On the work function and density of states near the Fermi level of films with (010) faces

We consider here 9 films with (010) faces, whose work function and density of states near the Fermi level were computed with vdW-DF2 in SIESTA and are listed in the table that follows. All structures had been relaxed beforehand at the PBEsol level.

| crystal | crystal structure | film | work function (eV) | DOS within 0.2 eV of the Fermi level (states/eV per atom) |
|---|---|---|---|---|
| WMoO5(010) | Amm2 | 3.7 Å | 5.025 | 0.35 |
| NiSi(010) | Pmmn | 9.8 Å | 4.857 | 0.36 |
| NiPdSi2(010) | Pmn2_1 | 16.1 Å | 4.798 | 0.39 |
| CoNiSiGe(010) | Pmc2_1 | 5.8 Å | 4.176 | 0.51 |
| TiGe2(010) | Fddd | 6.4 Å | 4.599 | 0.54 |
| TiNbSi2(010) | Immm | 6.7 Å | 3.741 | 0.76 |
| W3Mo2(010) | Fmmm | 8.9 Å | 4.505 | 0.87 |
| HfTiGe2(010) | Amm2 | 5.7 Å | 4.004 | 0.87 |
| WMo2(010) | C2/m | 8.9 Å | 4.409 | 0.91 |

- Taken as a whole, the table shows the density of states near the Fermi level decreasing as the work function increases, albeit not in every case.
- Compare WMo2(010) with TiNbSi2(010). With 4.409 eV against 3.741 eV, WMo2(010) has a larger work function, yet its density of states near the Fermi level of 0.91 states/eV per atom is higher than the 0.76 states/eV per atom of TiNbSi2(010).
- No crystal in the table exceeds WMo2(010) in density of states near the Fermi level (0.91 states/eV per atom), and none falls below WMoO5(010) (0.35 states/eV per atom).